A table of crystals of space group P-3m1 with their density and volume per atom

For this exercise, the density and volume per atom of 7 crystals of space group P-3m1 were calculated with PBE, using the unnamed plane-wave code, and collected in the table below. The column for mean atomic mass did not come from the calculations. It was worked out from the formula.

| crystal | density (g/cm³) | volume per atom (Å³) | mean atomic mass (u) |
|---|---|---|---|
| Ti2C5 | 3.9 | 9.57 | 22.3 |
| Zr2AlN3 | 6.3 | 11.04 | 41.9 |
| Y2Be2N | 4.1 | 17.11 | 42.0 |
| Hf4C | 12.7 | 18.93 | 145.2 |
| CuAu2Cl3 | 7.9 | 19.71 | 94.0 |
| GaIn2P3 | 5.5 | 19.86 | 65.4 |
| TiGeSe4 | 4.8 | 25.22 | 72.7 |

The table showed a tendency for the mean atomic mass to be higher in crystals whose density was higher. One exception was Zr2AlN3. Its density of 6.3 g/cm³ was higher than the 4.8 g/cm³ of TiGeSe4, but its mean atomic mass of 41.9 u was lower than the 72.7 u of TiGeSe4. The crystal TiGeSe4 was the less dense of the two, although its atoms were heavier than those of Zr2AlN3. The reason was that they took up more room: the volume per atom was 25.22 Å³ against 11.04 Å³. Since density is the mean atomic mass divided by the volume per atom, the extra volume more than offset the extra mass.